The table lists the net spin moment per atom and density of states near the Fermi level of 6 crystals that contain nickel, as calculated with LAK in VASP. All calculations were performed on structures previously relaxed with PBEsol.

| crystal | net moment per atom (μB) | DOS within 0.2 eV of the Fermi level (states/eV per atom) |
|---|---|---|
| Ni2PdPt (C2/m) | 0.59 | 0.42 |
| Fe2Ni2Pd3Pt (Amm2) | 1.22 | 0.54 |
| FeCo2NiB2 (Cm) | 0.95 | 0.56 |
| CoNiW2 (P4/mmm) | 0.50 | 0.75 |
| AlNi3 (P-6m2) | 0.43 | 0.83 |
| Fe7Ni (P-6m2) | 2.40 | 0.88 |

The largest net spin moment per atom in the table is found for Fe7Ni (2.40 μB), the smallest for AlNi3 (0.43 μB). No consistent trend of the net spin moment per atom with the density of states near the Fermi level could be identified in the table. For the 3 entries that contain iron, the mean net spin moment per atom comes to 1.52 μB. The other entries give a mean of 0.51 μB.